Computed maximum atomic spin moment and volume per atom of crystals that contain silicon

For 11 crystals that contain silicon, the table gives the maximum atomic spin moment and volume per atom calculated with PBE in the unnamed code.

```
crystal        structure  max. spin moment of an atom (μB)  volume per atom (Å³)
VSiC2              P-4m2                              0.47                 11.18
Co3IrSiGe             Pm                              0.94                 12.03
Co3PdSiGe             Pm                              0.90                 12.16
V4Co2Ni2SiGe3       Fmm2                              0.55                 14.04
TiRu6Si3Ge3         P3m1                              0.61                 14.97
La2Fe3Ru3Si4        P2/m                              1.53                 15.92
DyCoSi              Pnma                              4.77                 16.42
GdPdRuSi2          I-4m2                              6.98                 16.96
LaMn2Si2          I4/mmm                              1.85                 17.11
TbIrSi2             Immm                              5.95                 17.88
DyTiSi            P4/nmm                              4.78                 20.82
```

Of all entries, GdPdRuSi2 has the largest maximum atomic spin moment, at 6.98 μB, and VSiC2 the smallest, at 0.47 μB. In most cases, the crystals whose volume per atom is larger also have a larger maximum atomic spin moment. Against the tendency, V4Co2Ni2SiGe3 has a larger volume per atom than Co3IrSiGe (14.04 Å³ against 12.03 Å³) and still a maximum atomic spin moment that is smaller, 0.55 μB against 0.94 μB. The comparison of DyTiSi with GdPdRuSi2 gives one more exception. Here DyTiSi shows the larger volume per atom, 20.82 Å³ against 16.96 Å³, whereas its maximum atomic spin moment of 4.78 μB is smaller than the value of 6.98 μB for GdPdRuSi2. For GdPdRuSi2, volume per atom is 16.96 Å³ and maximum atomic spin moment is 6.98 μB. For LaMn2Si2, volume per atom is nearly the same at 17.11 Å³, while maximum atomic spin moment is clearly different at 1.85 μB.